### Mean nearest-neighbour distance and density for a set of crystals of space group I4mm that contain silicon

Calculated mean nearest-neighbour distance and density are tabulated for 11 crystals of space group I4mm that contain silicon. Calculations were done with SevenNet-l3i5 in SevenNet 0.13.0. The mean atomic mass column is fixed by composition and is not a result of the calculations.

<table>
<tr><th>crystal</th><th>mean atomic mass (u)</th><th>mean nearest-neighbour distance (Å)</th><th>density (g/cm³)</th></tr>
<tr><td>WSiO5</td><td>42</td><td>1.7374</td><td>4.497</td></tr>
<tr><td>VCoNiSi6</td><td>37</td><td>2.3504</td><td>4.502</td></tr>
<tr><td>Fe2Si3Ge</td><td>45</td><td>2.3608</td><td>5.721</td></tr>
<tr><td>Fe2SiGe3</td><td>60</td><td>2.4040</td><td>7.070</td></tr>
<tr><td>Cs2SiCl5F</td><td>54</td><td>2.4266</td><td>2.930</td></tr>
<tr><td>YCu2SiGe</td><td>63</td><td>2.5176</td><td>6.411</td></tr>
<tr><td>SmPtSi3</td><td>86</td><td>2.5357</td><td>7.953</td></tr>
<tr><td>TiTaNbSi3</td><td>68</td><td>2.5624</td><td>6.558</td></tr>
<tr><td>HfTaNbSi3</td><td>89</td><td>2.5802</td><td>8.325</td></tr>
<tr><td>BaPtSi3</td><td>83</td><td>2.6608</td><td>6.901</td></tr>
<tr><td>SrAuSi3</td><td>74</td><td>2.6721</td><td>6.214</td></tr>
</table>

A tendency is seen: as the mean atomic mass rises, the mean nearest-neighbour distance mostly rises with it. Against this trend, the mean nearest-neighbour distance of SmPtSi3 (2.5357 Å) is smaller than that of SrAuSi3 (2.6721 Å), even though the mean atomic mass of SmPtSi3 (86 u) is higher than that of SrAuSi3 (74 u). Of all entries, SrAuSi3 has the largest mean nearest-neighbour distance (2.6721 Å) and WSiO5 the smallest (1.7374 Å).